Densities of states near the Fermi level in a set of crystals that contain gold

The following table holds calculated values. It gives the densities of states near the Fermi level for 6 crystals that contain gold. The calculations used PBE+D4 in CP2K. The structures used here were not relaxed with the same method. Their relaxation had been done with PBE. The mean atomic mass is fixed by the composition. It was not calculated.

```
crystal     structure  DOS within 0.2 eV of the Fermi level (states/eV per atom)  mean atomic mass (u)
Au3Bi            Pmmn                                                      0.439                 200.0
AgAu4            R-3m                                                      0.285                 179.2
Ag3Au      Cu3Au type                                                      0.272                 130.1
Ba2GaAuO4      P4/mmm                                                      0.148                  75.7
Sr2GaAuO4      P4/mmm                                                      0.145                  63.2
Ca2GaAuO4      P4/mmm                                                      0.147                  51.4
```

Crystals with a higher density of states near the Fermi level mostly have a higher mean atomic mass as well. Ca2GaAuO4 and Sr2GaAuO4 form an exception. Ca2GaAuO4 has the higher density of states near the Fermi level of the two, with 0.147 states/eV per atom against 0.145 states/eV per atom. Its mean atomic mass, however, is lower, with 51.4 u against 63.2 u. Going down the group in Ca2GaAuO4 0.147 states/eV per atom, Sr2GaAuO4 0.145 states/eV per atom, Ba2GaAuO4 0.148 states/eV per atom, the density of states near the Fermi level neither rises nor falls all the way.